## A table of maximum atomic spin moment and maximum gap near the Fermi level for point defects in crystals that contain magnesium

We begin with a table of 6 point defects in crystals that contain magnesium. It shows the maximum atomic spin moment and maximum gap near the Fermi level of each crystal, calculated in Quantum ESPRESSO with PBE+D3(BJ). The geometry of each crystal was fixed in advance by a relaxation with PBEsol.

```
crystal,crystal structure,defect,max. spin moment of an atom (μB),max. gap near the Fermi level (eV)
MgZnO2,P3m1,"Cu-doped, cell of 32 atoms",0.57,0.835
Mg2ZnCdO4,P3m1,"Cd vacancy, cell of 31 atoms",0.42,1.291
Mg4AsCl5,P-62m,"Te-doped, cell of 30 atoms",0.40,1.737
MgGeN2,R-3m,"far pair of C dopants, cell of 28 atoms",0.26,1.934
MgCdSn2O6,R3,25% Al,0.11,2.022
MgGeO3,C2/m,25% In,0.35,2.519
```

The table suggests an inverse connection between maximum gap near the Fermi level and maximum atomic spin moment. Crystals with a larger maximum gap near the Fermi level usually show a smaller maximum atomic spin moment. Not every crystal fits this picture. For MgGeO3 with 25% In the maximum gap near the Fermi level is 2.519 eV, which is larger than the 1.934 eV of MgGeN2 (far pair of C dopants), but for MgGeN2 (far pair of C dopants) the maximum atomic spin moment is 0.26 μB, and that of MgGeO3 with 25% In, 0.35 μB, is larger. Among these crystals, the maximum atomic spin moment is largest for Cu-doped MgZnO2 and smallest for MgCdSn2O6 with 25% Al, with values of 0.57 μB and 0.11 μB respectively.